Table of ionisation energy and electron affinity, single layers that contain selenium

For 13 single layers that contain selenium I calculated ionisation energy and electron affinity with LDA. The runs were done in GPAW 26.7.0, and the results are in the table. The input structures are r2SCAN+D3(BJ)-relaxed.

```
crystal,ionisation energy (eV),electron affinity (eV)
MoTeSe,5.254,4.02
Pt2SnSe4S2,6.170,4.56
PtSeS,6.096,4.70
Sb2TeSe2,5.477,4.75
Bi2TeSe2,6.108,5.11
Hf2TeSe2S,5.195,5.11
ZrHf2Se4S2,5.964,5.31
ZrHf2Se6,5.729,5.32
ZrHf3Se8,5.724,5.32
Zr2HfSe6,5.824,5.34
ZrHfSe4,5.740,5.38
ZrSeS,6.063,5.39
Hf2TiSe3S3,5.820,5.66
```

The largest electron affinity in the table belongs to Hf2TiSe3S3 (5.66 eV), the smallest to MoTeSe (4.02 eV). There is no discernible trend of electron affinity with ionisation energy among these entries. Mean electron affinity: 5.35 eV for the 7 crystals that contain hafnium, 4.75 eV for the remaining ones.